### Calculated distance to the site's neighbours and change in volume per atom for point defects in crystals that contain carbon

Below are the distance to the site's neighbours and change in volume per atom for 12 point defects in crystals that contain carbon. All values are my own calculations, done with PBEsol in the unnamed code.

```
crystal    crystal structure                                          defect  mean distance to neighbours (Å)  change in volume (%)
Zr5Al2C3                R-3m                                          20% Ta                           2.2672                 -3.37
Si3C                    Imm2                                         3.33% B                           1.6857                 -2.41
Ti4HgPbC2              P-6m2                      Ga-doped, cell of 32 atoms                           3.0272                 -1.64
Hf4TiC2N3                R3m                      Ta-doped, cell of 30 atoms                           2.2494                 -0.88
TaC                rock salt                      Rh-doped, cell of 32 atoms                           2.2152                 -0.30
VTl2CS                 P-6m2                       N-doped, cell of 35 atoms                           1.9449                 -0.23
Ti3GeC2             P6_3/mmc                      Sb-doped, cell of 48 atoms                           2.9329                  0.96
In2CS                   P3m1  25% Sn, +1% biaxial strain in the (0001) plane                           2.1747                  1.42
MoSi5C6                   Cm                       P-doped, cell of 36 atoms                           2.2800                  2.60
Si2GeSnC2               Imm2                      Sb-doped, cell of 30 atoms                           2.1156                  3.62
Hf2CN                   R-3m                                           25% P                           2.4235                  5.33
SiC                      R3m                                        12.5% Ge                           2.4124                  8.40
```

There is no clear tendency linking change in volume per atom and distance to the site's neighbours among these entries.